### Bulk modulus, band gap, Young's modulus and Debye temperature of crystals that contain calcium

This table holds the calculated bulk modulus, band gap, Young's modulus and Debye temperature of 14 crystals that contain calcium. The calculations were done in Quantum ESPRESSO 7.5 at the PBE level.

| crystal | structure | bulk modulus (GPa) | band gap (eV) | Young's modulus (GPa) | elastic Debye temperature (K) |
|---|---|---|---|---|---|
| CaO | rock salt | 106 | 3.7 | 181 | 646.6 |
| CaAs2O6 | P-31m | 115 | 3.2 | 158 | 544.9 |
| Ca3CO | Pm-3m | 64 | 0.3 | 121 | 542.9 |
| CaMgS2 | P4/mmm | 63 | 2.1 | 105 | 490.8 |
| CaTi2PbO6 | Pmm2 | 72 | 2.4 | 100 | 376.8 |
| SrCa2SbN | P4/mmm | 53 | 0.2 | 105 | 372.2 |
| CaLiInF6 | P-31c | 55 | 5.5 | 67 | 367.6 |
| RbCaF3 | cubic perovskite | 47 | 6.4 | 66 | 354.0 |
| CaSi2 | P4_332 | 63 | 0.0 | 54 | 343.0 |
| Ca3GeP | Pm-3m | 36 | 0.0 | 55 | 318.6 |
| Ca3GeAs | Pm-3m | 33 | 0.0 | 48 | 273.7 |
| Cs2Ca2Br5Cl | I4/mmm | 20 | 4.4 | 28 | 176.5 |
| CaPdBr6 | R-3 | 20 | 0.7 | 23 | 153.9 |
| CaPb3 | Cu3Au type | 38 | 0.0 | 41 | 140.8 |

Crystals with a higher bulk modulus mostly have a higher Debye temperature as well. An exception: CaSi2 has a bulk modulus of 63 GPa and SrCa2SbN one of 53 GPa, so the bulk modulus of CaSi2 is higher. Even so, the Debye temperature of CaSi2 (343.0 K) is lower than that of SrCa2SbN (372.2 K).

The tendency also breaks down for CaPb3 and Ca3GeAs. Although CaPb3 has a higher bulk modulus than Ca3GeAs, 38 GPa versus 33 GPa, its Debye temperature of 140.8 K is lower than the 273.7 K of Ca3GeAs. If you take only the 4 crystals that contain oxygen, the mean bulk modulus is 89 GPa, compared with 43 GPa for the rest. Band gaps calculated with PBE are usually smaller than measured ones. Bear in mind that some of these crystals exist only on paper, and calculations like these don't show which ones can be made.